## Computed formation energy, density of states near the Fermi level and mean nearest-neighbour distance for crystals of space group P-3m1

Here are the formation energy, density of states near the Fermi level and mean nearest-neighbour distance I calculated for 9 crystals of space group P-3m1, using PBE as implemented in CP2K 2026.2. Unlike the other columns, the mean atomic mass was not calculated but simply taken from the formula.

| crystal | formation energy (eV/atom) | DOS within 0.2 eV of the Fermi level (states/eV per atom) | mean atomic mass (u) | mean nearest-neighbour distance (Å) |
|---|---|---|---|---|
| LuScMn2O6 | -2.6658 | 0.092 | 43 | 1.9815 |
| GaMo4P2C | -0.2589 | 0.668 | 66 | 2.3442 |
| Zr2HfC3 | -0.9847 | 0.144 | 66 | 2.3318 |
| Zr2HfCN2 | -1.5889 | 0.282 | 67 | 2.2742 |
| CoPt2Si6 | -0.4010 | 0.184 | 69 | 2.3829 |
| Cs2TiWCl6 | -1.3588 | 0.270 | 71 | 2.7250 |
| TaVCrC | -0.1174 | 0.825 | 74 | 2.2247 |
| BaSrPt2As2 | -0.9702 | 0.691 | 127 | 2.8179 |
| NbW2 | -0.0415 | 0.449 | 154 | 2.7812 |

The mean atomic mass follows the mean nearest-neighbour distance fairly well, in the sense that crystals whose mean nearest-neighbour distance is larger mostly have a higher mean atomic mass too. An example that does not follow the pattern is GaMo4P2C, whose mean nearest-neighbour distance of 2.3442 Å exceeds the 2.2247 Å of TaVCrC, while the mean atomic mass of GaMo4P2C (66 u) is lower than that of TaVCrC (74 u). BaSrPt2As2 comes out with the largest mean nearest-neighbour distance in the table (2.8179 Å), and LuScMn2O6 with the smallest mean nearest-neighbour distance (1.9815 Å).